For 10 crystals of space group P4/mmm, we collect here the minimum direct gap, elastic constant C12 and elastic constant C33 as obtained from r2SCAN calculations carried out in the unnamed plane-wave code. The mean atomic mass is not a result of the calculations but follows directly from the chemical formula.

| crystal | minimum direct gap (eV) | mean atomic mass (u) | C12 (GPa) | C33 (GPa) |
|---|---|---|---|---|
| Na2TaNbO6 | 2.50 | 41.6 | 78 | 462.4 |
| YScN2 | 0.43 | 40.5 | 84 | 372.2 |
| HfSF2 | 2.01 | 62.1 | 12 | 349.7 |
| KLaSn2O6 | 2.86 | 51.1 | 85 | 319.0 |
| SrGe2PbO6 | 1.75 | 53.6 | 131 | 315.5 |
| Ba3Hf2PbO9 | 1.67 | 74.7 | 81 | 295.5 |
| Ba2GaSbO6 | 1.21 | 56.2 | 100 | 195.3 |
| CaCdO2 | 1.86 | 46.1 | 177 | 159.4 |
| KLaHf2Se6 | 0.92 | 100.9 | 30 | 144.8 |
| In2ICl | 1.04 | 98.0 | 20 | 38.3 |

The highest elastic constant C33 in the table belongs to Na2TaNbO6 (462.4 GPa), and the lowest to In2ICl (38.3 GPa). Crystals with a higher elastic constant C33 tend to have a lower mean atomic mass. Not every pair follows this pattern. Although HfSF2 has a higher elastic constant C33 than CaCdO2, 349.7 GPa versus 159.4 GPa, its mean atomic mass of 62.1 u is higher than that of CaCdO2, which is 46.1 u.